### A table of density, band gap and mean nearest-neighbour distance for crystals that contain oxygen

We calculated the density, band gap and mean nearest-neighbour distance of 12 crystals that contain oxygen with LDA, using CP2K, and collected the results in the table below. The mean atomic mass is set by the formula alone, not by the calculations.

```json
[
  {"crystal": "SnO2", "structure": "I4_1/amd", "density (g/cm³)": 6.3, "band gap (eV)": 1.64, "mean nearest-neighbour distance (Å)": 2.0370, "mean atomic mass (u)": 50},
  {"crystal": "Mg2ZnCuO4", "structure": "Pmmm", "density (g/cm³)": 5.4, "band gap (eV)": 0.00, "mean nearest-neighbour distance (Å)": 2.0818, "mean atomic mass (u)": 30},
  {"crystal": "TiSnO4", "structure": "I4_1md", "density (g/cm³)": 5.8, "band gap (eV)": 1.54, "mean nearest-neighbour distance (Å)": 1.9488, "mean atomic mass (u)": 38},
  {"crystal": "LaAl2BiO6", "structure": "I-42m", "density (g/cm³)": 7.9, "band gap (eV)": 2.31, "mean nearest-neighbour distance (Å)": 2.0045, "mean atomic mass (u)": 50},
  {"crystal": "HgO", "structure": "I4/mmm", "density (g/cm³)": 13.0, "band gap (eV)": 0.00, "mean nearest-neighbour distance (Å)": 2.3984, "mean atomic mass (u)": 108},
  {"crystal": "GaInBi2O6", "structure": "P-6m2", "density (g/cm³)": 8.2, "band gap (eV)": 1.06, "mean nearest-neighbour distance (Å)": 2.0832, "mean atomic mass (u)": 70},
  {"crystal": "Si3Bi4O12", "structure": "I-43d", "density (g/cm³)": 7.0, "band gap (eV)": 3.90, "mean nearest-neighbour distance (Å)": 1.7458, "mean atomic mass (u)": 59},
  {"crystal": "MgAl2O4", "structure": "spinel", "density (g/cm³)": 3.6, "band gap (eV)": 5.32, "mean nearest-neighbour distance (Å)": 1.9083, "mean atomic mass (u)": 20},
  {"crystal": "CoO", "structure": "rock salt", "density (g/cm³)": 7.1, "band gap (eV)": 0.00, "mean nearest-neighbour distance (Å)": 2.0640, "mean atomic mass (u)": 37},
  {"crystal": "AlGaIn2O4", "structure": "P-3m1", "density (g/cm³)": 6.8, "band gap (eV)": 0.00, "mean nearest-neighbour distance (Å)": 2.0242, "mean atomic mass (u)": 49},
  {"crystal": "Zn5CdS5O", "structure": "P3m1", "density (g/cm³)": 4.7, "band gap (eV)": 0.49, "mean nearest-neighbour distance (Å)": 2.2314, "mean atomic mass (u)": 51},
  {"crystal": "YInCO", "structure": "P6_3mc", "density (g/cm³)": 6.4, "band gap (eV)": 1.25, "mean nearest-neighbour distance (Å)": 2.2001, "mean atomic mass (u)": 58}
]
```

As a rule, a larger mean nearest-neighbour distance comes with a smaller band gap here, with some exceptions. YInCO and AlGaIn2O4 run the other way. The mean nearest-neighbour distance of YInCO, at 2.2001 Å, is larger than the 2.0242 Å of AlGaIn2O4, yet the band gap of YInCO is larger, at 1.25 eV against 0.00 eV. By mean nearest-neighbour distance, HgO comes out on top with 2.3984 Å and Si3Bi4O12 at the bottom with 1.7458 Å. The mean nearest-neighbour distance of LaAl2BiO6 (2.0045 Å) is close to that of AlGaIn2O4 (2.0242 Å). Their band gap, however, differs clearly, at 2.31 eV against 0.00 eV.